The following table summarises band gaps for 11 crystals of 5 elements. The values were computed in Quantum ESPRESSO at the PW91 level. Prior to these calculations, the structures had been relaxed with PBE. The column of mean atomic mass is derived from the chemical formula alone.

| crystal | structure | band gap (eV) | mean atomic mass (u) |
|---|---|---|---|
| Ga3InBiSb2P | Cm | 0.00 | 100.9 |
| AlGaInSbAs2 | Pmm2 | 0.00 | 80.5 |
| ZrHfNb2WN5 | Imm2 | 0.00 | 70.9 |
| ZrHfTaNb2N5 | Imm2 | 0.00 | 70.7 |
| Al2In2SbAsP2 | Pmm2 | 0.49 | 67.8 |
| Lu2AlGaIn2N6 | Pm | 1.35 | 63.4 |
| Mg2Zn3SnSe3S3 | P31m | 0.83 | 58.0 |
| Al2CuAgSe2S2 | P1 | 1.16 | 55.9 |
| HfSiGe3SnN8 | Pm | 1.44 | 46.8 |
| HfZn4Si2GeN8 | P1 | 2.38 | 42.6 |
| ZrZn4Si2GeN8 | P1 | 2.35 | 37.1 |

A mean band gap of 2.06 eV is obtained for the 3 crystals that contain germanium, compared with 0.48 eV for the rest. Crystals with a larger band gap tend to have a lower mean atomic mass, though not without exceptions. One departure from this is found for Lu2AlGaIn2N6 compared with Mg2Zn3SnSe3S3. The band gap is larger for Lu2AlGaIn2N6 (1.35 eV against 0.83 eV), but the mean atomic mass is higher (63.4 u against 58.0 u).

With PW91, band gaps are usually found to be smaller than measured values.